For 10 crystals that contain yttrium, the band gap, density and effective electron mass were calculated in VASP with PBE, and the table collects the results. Unlike the other columns, the mean atomic mass was fixed by the formula alone.

| crystal | band gap (eV) | density (g/cm³) | electron mass (mₑ) | mean atomic mass (u) |
|---|---|---|---|---|
| Y3BePS4 (P-43m) | 1.7 | 3.6 | 1.095 | 48.3 |
| Y2SiGeO7 (Pm) | 4.2 | 4.3 | 0.512 | 35.5 |
| YScAl2O6 (I-42m) | 3.0 | 4.7 | 1.108 | 28.4 |
| LaY3Al4O12 (Im-3m) | 3.0 | 5.6 | 0.497 | 35.3 |
| YAl2BiO6 (R32) | 2.6 | 6.9 | 0.389 | 44.8 |
| YAlN2 (Ima2) | 1.5 | 4.2 | 0.260 | 36.0 |
| La3YAl4O12 (Im-3m) | 3.3 | 6.2 | 0.552 | 40.3 |
| YSc2In2N5 (Cmcm) | 0.8 | 6.2 | 0.153 | 47.8 |
| LuYGa2O6 (P4/mmm) | 2.9 | 7.4 | 0.506 | 49.9 |
| YInN2 (I4_1/amd) | 1.1 | 6.9 | 0.166 | 57.9 |

Where the effective electron mass was larger, the band gap was usually larger too. A counterexample was Y3BePS4 compared with LaY3Al4O12. Its effective electron mass of 1.095 mₑ exceeded the 0.497 mₑ of LaY3Al4O12, but its band gap of 1.7 eV was smaller than the 3.0 eV of LaY3Al4O12. The effective electron mass ranged from 0.153 mₑ for YSc2In2N5 to 1.108 mₑ for YScAl2O6.

With PBE, volumes tend to come out slightly too large and densities correspondingly slightly too low.